This file covers 18 crystals of space group P-4m2. Their density of states near the Fermi level, volume per atom and formation energy are results of calculations with PBE in VASP, not measured values.

| crystal | DOS within 0.2 eV of the Fermi level (states/eV per atom) | volume per atom (Å³) | formation energy (eV/atom) |
|---|---|---|---|
| AlSbAs2 | 0.346 | 28.56 | 0.019 |
| CuAgH2O2 | 0.176 | 10.37 | -0.403 |
| Mn2Co3Pd3 | 1.085 | 13.42 | -0.006 |
| Pb3C | 0.552 | 28.49 | 0.832 |
| AlInAs2N4 | 0.291 | 13.95 | 0.321 |
| KLiMoN2 | 0.168 | 16.66 | -0.378 |
| InAsN2 | 0.244 | 15.14 | 0.563 |
| TiW7 | 0.680 | 16.37 | 0.053 |
| LiHgSnSb2 | 0.301 | 31.59 | -0.085 |
| Ge3Pb | 0.143 | 28.43 | 0.176 |
| WSiC2 | 0.696 | 11.95 | 0.431 |
| HfTaO4 | 0.684 | 10.96 | -2.888 |
| Ti2Al3Co3 | 0.995 | 13.33 | -0.342 |
| SrCu2Sb2 | 0.399 | 25.11 | -0.082 |
| La2AgPbSb4 | 0.358 | 29.19 | -0.638 |
| BiAsO4 | 0.523 | 13.27 | -0.721 |
| La2CuAgAs4 | 0.231 | 21.98 | -0.827 |
| Sc2Cu3Ru3C2 | 0.338 | 13.16 | -0.082 |

Values of the formation energy lie between -2.888 eV/atom, for HfTaO4, and 0.832 eV/atom, for Pb3C. The formation energy does not follow the volume per atom in any evident way within this set. The mean formation energy is -1.337 eV/atom for the 3 crystals that contain oxygen and -0.003 eV/atom for the rest of the table.